## Films that contain selenium: work function and density of states near the Fermi level

The table lists the work function and density of states near the Fermi level of 6 films that contain selenium, calculated with LDA in CP2K. Atomic positions and cell parameters were taken from earlier relaxations with r2SCAN.

```
crystal            crystal structure    film  work function (eV)  DOS within 0.2 eV of the Fermi level (states/eV per atom)
YSe(001)                   rock salt   5.7 Å                 3.3                                                        0.4
KNi2Se2(100)                  I4/mmm   3.9 Å                 4.5                                                        0.8
Al2GaInTe3Se(010)               Immm  14.6 Å                 4.5                                                        0.4
Cd3SeS2(11-20)                 P-3m1   5.8 Å                 5.2                                                        0.4
Cd5Se4S(100)                    Immm   7.9 Å                 5.2                                                        0.1
Sc5As4Se(110)                   I4/m  12.1 Å                 4.0                                                        0.2
```

In this set of crystals, the work function does not follow the density of states near the Fermi level in any clear way. Among the listed crystals, the density of states near the Fermi level is highest for KNi2Se2(100) (0.8 states/eV per atom) and lowest for Cd5Se4S(100) (0.1 states/eV per atom).